Maximum zone-centre phonon frequency without LO shift and volume per atom of crystals that contain yttrium

This table lists maximum zone-centre phonon frequency without LO shift and volume per atom for 6 crystals that contain yttrium, all calculated with optB88-vdW in VASP.

```
crystal         structure  max. phonon at Γ, no LO shift (cm⁻¹)  volume per atom (Å³)
YAlO3    cubic perovskite                                781.14                10.120
YRh             CsCl type                                140.61                20.014
YZn             CsCl type                                138.63                22.554
YAu             CsCl type                                 99.62                23.106
Y3InC               Pm-3m                                314.72                23.574
YMg             CsCl type                                220.63                26.846
```

Sorting by volume per atom doesn't put maximum zone-centre phonon frequency without LO shift in any recognisable order here. YMg has the largest volume per atom here, 26.846 Å³. At the other end is YAlO3, with 10.120 Å³.